**Crystals that contain gallium: calculated minimum direct gap and density**

Calculated values only: minimum direct gap and density of 11 crystals that contain gallium, obtained with SIESTA 5.4.2 at the PBEsol level.

| crystal | minimum direct gap (eV) | density (g/cm³) |
|---|---|---|
| Sc3GaO6 (R3) | 4.4 | 4.49 |
| AlGaO3 (R3m) | 2.9 | 4.97 |
| ZnAlGaO4 (R3m) | 2.0 | 5.15 |
| TiTaGaO6 (P4_2nm) | 1.7 | 6.78 |
| GaAlP2 (Pmn2_1) | 1.5 | 3.20 |
| AlGa3P4 (P3m1) | 1.4 | 3.64 |
| Ga3InP4 (R3m) | 1.0 | 4.27 |
| ScGaAsP (P3m1) | 1.0 | 3.74 |
| GaIn2AsP2 (Imm2) | 0.5 | 4.87 |
| VGaO4 (Cmmm) | 0.4 | 5.13 |
| AlGaIn2S6 (P-6m2) | 0.2 | 4.09 |

At 4.4 eV, the minimum direct gap of Sc3GaO6 is the largest in the set, while AlGaIn2S6 sits at the bottom with 0.2 eV. Within this set, the density cannot be read off from the minimum direct gap. Mean minimum direct gap: 2.3 eV for the 5 crystals that contain oxygen, 0.9 eV for all others.